# Calculated band gaps of crystals that contain aluminium

Using GPAW with PBE0@PBE, we calculated the band gaps of 14 crystals that contain aluminium. The results are tabulated here. Crystal structures were relaxed beforehand with PBEsol. Mean atomic mass is derived from composition, not from the calculations. These results do not establish that every crystal listed can be made, and some are known only from calculations.

| crystal | band gap (eV) | mean atomic mass (u) |
|---|---|---|
| TaNbAl2O8 (Cm) | 6.4 | 37.98 |
| Al3GaO6 (R3) | 7.4 | 24.67 |
| Al2InN3 (Cc) | 3.9 | 35.13 |
| AlInS3 (P6_3/mmc) | 2.9 | 47.60 |
| Al2GaInN4 (I-4) | 3.9 | 36.82 |
| Al2SbAs (P3m1) | 1.6 | 62.66 |
| Al2In3N5 (Cm) | 2.4 | 46.85 |
| Al4SbAsP2 (Pmm2) | 1.8 | 45.82 |
| AlAs (zinc blende) | 2.7 | 50.95 |
| Al5GaAs6 (Pm) | 2.7 | 54.51 |
| LaYAl2O6 (R-3) | 7.6 | 37.78 |
| TaAlPb2O6 (P4/mmm) | 3.5 | 71.83 |
| AlIn3O6 (Cm) | 3.3 | 46.74 |
| AlGaB2As4 (P-42m) | 2.0 | 52.25 |

Among all entries, LaYAl2O6 has the largest band gap at 7.6 eV, while Al2SbAs has the smallest at 1.6 eV. Crystals with a higher mean atomic mass tend to have a smaller band gap. For TaAlPb2O6 and Al4SbAsP2, the trend is reversed: 71.83 u against 45.82 u in mean atomic mass, but 3.5 eV against 1.8 eV in band gap, so the band gap of TaAlPb2O6 is larger. Among the 5 crystals that contain oxygen, the mean band gap is 5.6 eV. For all others it is 2.7 eV.